A table of minimum direct gap, electron affinity and ionisation energy for films with (11-20) faces

Here we look at 13 films with (11-20) faces. For each one, the minimum direct gap, electron affinity and ionisation energy were calculated with HSE06, using VASP. The crystal structures used here had already been relaxed with PBE, which is a different method.

```
crystal,crystal structure,film,minimum direct gap (eV),electron affinity (eV),ionisation energy (eV)
Al2AsP(11-20),R3m,9.9 Å,2.0,4.407,5.950
InAlN2(11-20),P3m1,8.3 Å,2.0,3.968,5.981
AlGa2SbAs2(11-20),P3m1,8.4 Å,1.8,3.767,5.337
GaInSbAs(11-20),P3m1,8.7 Å,1.5,3.724,5.264
AlGaSbAs(11-20),P3m1,8.5 Å,1.8,3.676,5.463
GaIn2SbP2(11-20),P3m1,4.3 Å,2.4,3.438,5.659
Mg3Bi2(11-20),P-3m1,4.7 Å,1.5,3.353,4.823
MgCdS2(11-20),P3m1,6.2 Å,3.6,3.322,6.872
MgZnO2(11-20),P3m1,6.6 Å,3.8,3.148,6.961
ZnS(11-20),R3m,7.7 Å,3.8,3.143,6.907
Si3Sn(11-20),R3m,"6.1 Å, H-capped",2.1,3.134,5.253
AlN(11-20),P6_3/mmc,5.0 Å,3.0,2.747,5.792
LuF3(11-20),P-3m1,3.9 Å,9.7,2.092,11.648
```

Of the crystals in the table, Al2AsP(11-20) has the largest electron affinity, at 4.407 eV, and LuF3(11-20) has the smallest, at 2.092 eV. In most cases, a crystal whose electron affinity is larger has a smaller minimum direct gap. Compare Al2AsP(11-20) with Mg3Bi2(11-20). Although Al2AsP(11-20) has the larger electron affinity of the two (4.407 eV and 3.353 eV), its minimum direct gap of 2.0 eV is larger than the 1.5 eV of Mg3Bi2(11-20). If we pick out the 4 crystals that contain arsenic, their average electron affinity is 3.893 eV. For the others, it is 3.149 eV.